Calculated data: density of states near the Fermi level, formation energy and product of resistivity and mean free path of 9 crystals that contain silver. Method: PBEsol. Program: VASP 6.6.1. Mean atomic mass comes from the formula alone, not from the calculations.

| crystal | DOS within 0.2 eV of the Fermi level (states/eV per atom) | formation energy (eV/atom) | resistivity × mean free path (×10⁻¹⁶ Ω m²) | mean atomic mass (u) |
|---|---|---|---|---|
| In3NiAg (P3m1) | 0.25 | -0.0847 | 16.058 | 102.2 |
| AlAgSi (P4/nmm) | 0.28 | 0.1456 | 14.604 | 54.3 |
| Ag2BC2 (I4/mmm) | 0.35 | 1.2143 | 12.427 | 50.1 |
| CuAgSn2 (Pmm2) | 0.37 | 0.1292 | 10.786 | 102.2 |
| In2CuAg (P3m1) | 0.35 | 0.1456 | 9.215 | 100.3 |
| Co2AgIr (Pmm2) | 1.08 | 0.3634 | 8.922 | 104.5 |
| In3Ag (P-6m2) | 0.39 | 0.0248 | 8.774 | 113.1 |
| In3Ag (P-3m1) | 0.44 | 0.0371 | 8.374 | 113.1 |
| AgPt2Ru (P3m1) | 1.14 | 0.1731 | 7.481 | 149.8 |

Product of resistivity and mean free path and density of states near the Fermi level tend to move in opposite directions. Where the product of resistivity and mean free path is larger, the density of states near the Fermi level is mostly lower. Compare CuAgSn2 with In2CuAg. CuAgSn2 has the larger product of resistivity and mean free path (10.786 ×10⁻¹⁶ Ω m² against 9.215 ×10⁻¹⁶ Ω m²), but its density of states near the Fermi level is higher (0.37 states/eV per atom against 0.35 states/eV per atom). The product of resistivity and mean free path is almost equal for Co2AgIr (8.922 ×10⁻¹⁶ Ω m²) and In3Ag (P-6m2) (8.774 ×10⁻¹⁶ Ω m²). The density of states near the Fermi level is not: 1.08 states/eV per atom against 0.39 states/eV per atom. Product of resistivity and mean free path ranges from 7.481 ×10⁻¹⁶ Ω m² for AgPt2Ru to 16.058 ×10⁻¹⁶ Ω m² for In3NiAg.